For a first look at crystals that contain copper, the table shows the density of states near the Fermi level and volume per atom of 7 of them, as calculated with vdW-DF-cx in VASP. Unlike the other columns, the mean atomic mass is not calculated from the crystal structure but from the formula alone.

```
crystal   structure  DOS within 0.2 eV of the Fermi level (states/eV per atom)  mean atomic mass (u)  volume per atom (Å³)
CuPt           R-3m                                                      0.420                 129.3                13.546
Cu4PdSn       F-43m                                                      0.481                  79.9                13.616
ScCu3        I4/mmm                                                      0.468                  58.9                13.788
Cu4AuSn       F-43m                                                      0.357                  95.0                14.103
Cu4AgSn       F-43m                                                      0.390                  80.1                14.103
Ti3Cu2Mo      P-3m1                                                      1.091                  61.1                14.463
Cu2AgSn       P-6m2                                                      0.428                  88.4                17.526
```

The density of states near the Fermi level runs from 0.357 states/eV per atom for Cu4AuSn up to 1.091 states/eV per atom for Ti3Cu2Mo. As a general tendency, the density of states near the Fermi level is lower where the mean atomic mass is higher.

The trend is not followed by CuPt and Cu4AuSn. The mean atomic mass of CuPt is higher (129.3 u, against 95.0 u for Cu4AuSn), while the density of states near the Fermi level of CuPt, at 0.420 states/eV per atom, is higher than the 0.357 states/eV per atom of Cu4AuSn. If you take only the 4 crystals that contain tin, their density of states near the Fermi level averages 0.414 states/eV per atom, compared with 0.660 states/eV per atom for the rest.